Carbon interstitials: maximum shift of a host atom, density of states near the Fermi level and defect formation energy

The table below lists the maximum shift of a host atom, density of states near the Fermi level and defect formation energy of 10 carbon interstitials. All values were calculated with PBEsol in VASP 6.6.1.

| crystal | crystal structure | defect | max. shift of a host atom (Å) | DOS within 0.4 eV of the Fermi level (states/eV per atom) | defect formation energy (eV) |
|---|---|---|---|---|---|
| V2H | I4_1/amd | C interstitial, cell of 25 atoms | 1.831 | 0.6 | -0.62 |
| HfNi5 | F-43m | C interstitial, cell of 25 atoms | 0.415 | 0.9 | 1.06 |
| WN | wurtzite | C interstitial, cell of 37 atoms | 1.459 | 0.5 | 1.43 |
| Mn3W3C | Fd-3m | C interstitial, cell of 29 atoms | 0.503 | 0.9 | 1.52 |
| HfSi2 | Cmcm | C interstitial, cell of 31 atoms | 0.268 | 0.3 | 2.59 |
| Zr3NbC4 | R-3m | C interstitial, cell of 33 atoms | 0.345 | 0.3 | 3.77 |
| Zr2CN | P4/nmm | C interstitial, cell of 33 atoms | 0.341 | 0.2 | 4.19 |
| WMo3N4 | P-3m1 | C interstitial, cell of 33 atoms | 0.566 | 0.4 | 4.51 |
| TiN | NiAs type | C interstitial, cell of 37 atoms | 0.686 | 0.4 | 5.46 |
| RuReB4 | P-6m2 | C interstitial, cell of 25 atoms | 0.849 | 0.2 | 5.47 |

As a rule, crystals with a higher defect formation energy are seen to have a lower density of states near the Fermi level, although there are exceptions. An exception to this tendency is formed by the C interstitial in WMo3N4 and the C interstitial in HfSi2. The defect formation energy of the C interstitial in WMo3N4 is higher (4.51 eV against 2.59 eV), yet its density of states near the Fermi level (0.4 states/eV per atom) is higher than that of the C interstitial in HfSi2 (0.3 states/eV per atom).

All defects considered here are neutral. Their energies refer to atoms exchanged with the pure elements.